For 13 chromium-doped crystals, the distance to the site's neighbours and gap between filled and empty levels were calculated with HSE06, using the unnamed plane-wave code. The results are given in the following table.

```json
[
  {"crystal": "Mo3Te4", "crystal structure": "R-3", "defect": "Cr-doped, cell of 28 atoms", "mean distance to neighbours (Å)": 2.655, "gap between filled and empty levels (eV)": 0.00},
  {"crystal": "Hf3N4", "crystal structure": "I-43d", "defect": "Cr-doped, cell of 28 atoms", "mean distance to neighbours (Å)": 2.286, "gap between filled and empty levels (eV)": 0.81},
  {"crystal": "GaCuSe2", "crystal structure": "I-42d", "defect": "Cr-doped, cell of 32 atoms", "mean distance to neighbours (Å)": 2.550, "gap between filled and empty levels (eV)": 0.67},
  {"crystal": "Al2O3", "crystal structure": "R-3c", "defect": "Cr-doped, cell of 40 atoms", "mean distance to neighbours (Å)": 1.963, "gap between filled and empty levels (eV)": 5.95},
  {"crystal": "BiFeO3", "crystal structure": "R3c", "defect": "Cr-doped, cell of 40 atoms", "mean distance to neighbours (Å)": 2.103, "gap between filled and empty levels (eV)": 3.28},
  {"crystal": "CuInS2", "crystal structure": "I-42d", "defect": "Cr-doped, cell of 40 atoms", "mean distance to neighbours (Å)": 2.468, "gap between filled and empty levels (eV)": 0.52},
  {"crystal": "SiO2", "crystal structure": "P4_2/mnm", "defect": "Cr-doped, cell of 48 atoms", "mean distance to neighbours (Å)": 1.858, "gap between filled and empty levels (eV)": 2.11},
  {"crystal": "HfO2", "crystal structure": "P4_2/nmc", "defect": "Cr-doped, cell of 24 atoms", "mean distance to neighbours (Å)": 1.825, "gap between filled and empty levels (eV)": 4.27},
  {"crystal": "CaF2", "crystal structure": "fluorite", "defect": "Cr-doped, cell of 24 atoms", "mean distance to neighbours (Å)": 2.318, "gap between filled and empty levels (eV)": 4.37},
  {"crystal": "Ta2O5", "crystal structure": "Cmmm", "defect": "Cr-doped, cell of 28 atoms", "mean distance to neighbours (Å)": 1.873, "gap between filled and empty levels (eV)": 2.41},
  {"crystal": "MnGa2Se4", "crystal structure": "I-4", "defect": "Cr-doped, cell of 35 atoms", "mean distance to neighbours (Å)": 2.545, "gap between filled and empty levels (eV)": 1.92},
  {"crystal": "InGaZnO4", "crystal structure": "R3m", "defect": "Cr-doped, cell of 28 atoms", "mean distance to neighbours (Å)": 2.045, "gap between filled and empty levels (eV)": 3.11},
  {"crystal": "ZrSiO4", "crystal structure": "I4_1/amd", "defect": "Cr-doped, cell of 48 atoms", "mean distance to neighbours (Å)": 1.733, "gap between filled and empty levels (eV)": 3.70}
]
```

Crystals with a larger gap between filled and empty levels generally had a smaller distance to the site's neighbours. An exception to this tendency was Cr-doped CaF2: its gap between filled and empty levels was larger than that of Cr-doped SiO2 (4.37 eV against 2.11 eV), yet its distance to the site's neighbours was larger (2.318 Å against 1.858 Å). A further exception was Cr-doped Al2O3, which had a larger gap between filled and empty levels than Cr-doped ZrSiO4 (5.95 eV against 3.70 eV), yet its distance to the site's neighbours of 1.963 Å was larger than that of Cr-doped ZrSiO4, at 1.733 Å. Among these crystals, Cr-doped Mo3Te4 had the smallest gap between filled and empty levels (0.00 eV) and Cr-doped Al2O3 the largest (5.95 eV). A mean gap between filled and empty levels of 3.55 eV was found for the 7 crystals that contain oxygen, and one of 1.38 eV for the rest.